**Calculated product of resistivity and mean free path, Drude plasma energy and mean nearest-neighbour distance of crystals that contain sulfur**

The table lists the product of resistivity and mean free path, Drude plasma energy and mean nearest-neighbour distance of 6 crystals that contain sulfur, calculated with rev-vdW-DF2 in VASP 6.6.1. The mean atomic mass is not a calculated result. It follows from the chemical formula.

| crystal | resistivity × mean free path (×10⁻¹⁶ Ω m²) | Drude plasma energy (eV) | mean atomic mass (u) | mean nearest-neighbour distance (Å) |
|---|---|---|---|---|
| LaS (rock salt) | 11.12 | 5.728 | 85.5 | 2.92 |
| PdS2 (CdI2 type) | 20.59 | 3.416 | 56.8 | 2.41 |
| VS2 (R-3m) | 13.00 | 3.630 | 38.4 | 2.34 |
| MnS2 (R-3m) | 30.00 | 2.108 | 39.7 | 2.32 |
| NbS2 (R-3m) | 13.57 | 4.279 | 52.3 | 2.48 |
| TaS2 (R-3m) | 13.84 | 4.625 | 81.7 | 2.47 |

As a rule, the product of resistivity and mean free path is smaller for the crystals whose Drude plasma energy is higher. One exception is TaS2 against VS2: TaS2 has the higher Drude plasma energy (4.625 eV against 3.630 eV), yet its product of resistivity and mean free path is larger (13.84 ×10⁻¹⁶ Ω m² against 13.00 ×10⁻¹⁶ Ω m²). Of all entries, MnS2 has the largest product of resistivity and mean free path (30.00 ×10⁻¹⁶ Ω m²). The smallest belongs to LaS (11.12 ×10⁻¹⁶ Ω m²).